Calculations with PBE in GPAW 26.7.0 gave the electron affinity and band gap of 10 films with (100) faces that contain oxygen, which are listed in the table. All structures were taken from prior relaxations with PBEsol.

| crystal | crystal structure | film | electron affinity (eV) | band gap (eV) |
|---|---|---|---|---|
| SnSiO4(100) | Pmn2_1 | 7.4 Å | 5.79 | 0.4 |
| SiGeO4(100) | P-42_1m | 8.6 Å | 5.31 | 2.9 |
| Ti4SeO7(100) | – | 12 Å, Se at the surface | 5.29 | 1.2 |
| TiGeO4(100) | Pmn2_1 | 5.8 Å | 4.94 | 3.0 |
| GaPO4(100) | I-4 | 9.9 Å | 4.80 | 3.3 |
| ZnSiO3(100) | C2/m | 11.8 Å | 4.79 | 1.6 |
| MgHfTiO5(100) | C2/m | 10.0 Å | 4.79 | 2.6 |
| LaTaSi2O8(100) | I-4m2 | 6.9 Å | 3.94 | 3.2 |
| SiO2(100) | P4_12_12 | 5.0 Å | 2.74 | 5.8 |
| CsCNO(100) | Pnma | 11.7 Å | 1.41 | 4.4 |

Where the band gap was larger, the electron affinity was usually smaller. Against this, TiGeO4(100) had a larger band gap than ZnSiO3(100) (3.0 eV and 1.6 eV), while its electron affinity was larger (4.94 eV and 4.79 eV). Across the table, the electron affinity ranged from 1.41 eV for CsCNO(100) to 5.79 eV for SnSiO4(100).